# Crystals that contain selenium: Young's modulus, elastic constant C11 and mean nearest-neighbour distance

The table lists 9 crystals that contain selenium with their Young's modulus, elastic constant C11 and mean nearest-neighbour distance. All values were calculated with PBE+D3(BJ) in CP2K 2026.2.

```
crystal,Young's modulus (GPa),C11 (GPa),mean nearest-neighbour distance (Å)
SnSe2 (Fd-3m),54.9,56,2.7443
CdSe (wurtzite),36.9,69,2.6605
ZnHgSe2 (P3m1),46.0,73,2.5206
Cd2HgSeS2 (P3m1),39.5,78,2.5741
ZnCd2SeS2 (P3m1),46.5,83,2.4613
AlInSe3 (P6_3/mmc),58.4,87,2.5602
GaCu2BSe4 (I-4),88.5,110,2.2122
Zn2SeS (R3m),78.2,117,2.3645
Bi2SeO2 (I4/mmm),92.3,159,2.5378
```

- Here elastic constant C11 and Young's modulus mostly rise together. A higher elastic constant C11 usually comes with a higher Young's modulus.
- Compare Cd2HgSeS2 and SnSe2. Cd2HgSeS2 has the higher elastic constant C11, 78 GPa against 56 GPa. But its Young's modulus, 39.5 GPa, is lower than the 54.9 GPa of SnSe2.
- Bi2SeO2 has the highest elastic constant C11 in the table, at 159 GPa. SnSe2 has the lowest elastic constant C11, at 56 GPa.